Computed distance to the site's neighbours, change in volume per atom, maximum atomic spin moment and maximum gap near the Fermi level for point defects in crystals that contain oxygen

The values below are calculated with r2SCAN in VASP 6.6.1 and cover the distance to the site's neighbours, change in volume per atom, maximum atomic spin moment and maximum gap near the Fermi level of 12 point defects in crystals that contain oxygen.

```
crystal     crystal structure                                            defect  mean distance to neighbours (Å)  change in volume (%)  max. spin moment of an atom (μB)  max. gap near the Fermi level (eV)
HfTiO4                P-42_1m                        Cl-doped, cell of 24 atoms                            2.456                 5.109                               0.4                               2.716
ZrO2                 P4_2/nmc                         P-doped, cell of 24 atoms                            2.391                 8.537                               0.3                               1.544
Sr3P2O8                  R-3m                                           12.5% F                            2.268                 3.365                               0.3                               1.800
WO3                    P4/nmm                        Lu-doped, cell of 32 atoms                            2.112                 4.808                               1.0                               1.444
Ba3Ti2SnO9               Cmm2                                           5.56% N                            2.096                 0.879                               0.6                               1.317
Al2O3                    R-3c                        Pt-doped, cell of 40 atoms                            2.086                 2.809                               0.6                               2.557
TiNbSbO6                  P-1                                           4.17% N                            2.078                 0.863                               0.6                               1.436
Mg2SiO4                 P-3m1                                            25% In                            2.029                 4.069                               0.2                               4.234
MgZnO2                  I-42d  25% Li, +0.75% biaxial strain in the (001) plane                            1.995                -1.095                               0.1                               2.998
Mn3O4                I4_1/amd                                          8.33% Zn                            1.989                -1.053                               4.4                               0.546
ZnO                    P6_3mc                                          6.25% Cu                            1.982                -0.158                               0.6                               0.323
SiO2                    I-42d                         N-doped, cell of 24 atoms                            1.702                 1.117                               0.6                               3.762
```

Of all crystals listed, P-doped ZrO2 shows the largest change in volume per atom, at 8.537 %, while MgZnO2 with 25% Li shows the smallest, at -1.095 %. In most cases, the crystal with the larger distance to the site's neighbours also has the larger change in volume per atom. Compared with Mg2SiO4 with 25% In, Ba3Ti2SnO9 with 5.56% N has a larger distance to the site's neighbours (2.096 Å against 2.029 Å) but a smaller change in volume per atom (0.879 % against 4.069 %), contrary to the trend. The change in volume per atom separates Lu-doped WO3 (4.808 %) clearly from Ba3Ti2SnO9 with 5.56% N (0.879 %), even though their values of distance to the site's neighbours are nearly equal at 2.112 Å and 2.096 Å.